**Density of states near the Fermi level and Fermi velocity of crystals of space group P4/mmm**

The density of states near the Fermi level and Fermi velocity tabulated here were calculated for 11 crystals of space group P4/mmm. The calculations used WC and were run in FLEUR. The geometries used here are not relaxed with the same method as the properties. They come from an earlier relaxation with PBEsol. The column for mean atomic mass follows from each formula alone and is independent of the calculations.

| crystal | DOS within 0.2 eV of the Fermi level (states/eV per atom) | mean Fermi velocity (×10⁵ m/s) | mean atomic mass (u) |
|---|---|---|---|
| FeCo2Pd | 0.91 | 3.462 | 70.03 |
| NaSb | 0.31 | 11.719 | 72.38 |
| ZnNiPt2 | 1.04 | 3.369 | 128.56 |
| Al3Rh | 0.40 | 7.286 | 45.96 |
| TiCo2W | 0.99 | 2.996 | 87.39 |
| MnAl | 0.54 | 4.681 | 40.96 |
| LiSb | 0.29 | 13.210 | 64.35 |
| LiAs | 0.25 | 13.456 | 40.93 |
| ZrVN2 | 0.72 | 4.059 | 42.55 |
| CrFe3 | 1.02 | 2.207 | 54.88 |
| TiZn2Pd | 0.80 | 3.430 | 71.26 |

Taken as a whole, the table suggests that a lower Fermi velocity usually accompanies a higher density of states near the Fermi level. One departure from the trend involves FeCo2Pd and TiZn2Pd. The density of states near the Fermi level is 0.91 states/eV per atom for FeCo2Pd and 0.80 states/eV per atom for TiZn2Pd, whereas the Fermi velocity is 3.462 ×10⁵ m/s and 3.430 ×10⁵ m/s respectively, so the Fermi velocity of FeCo2Pd is higher despite its higher density of states near the Fermi level.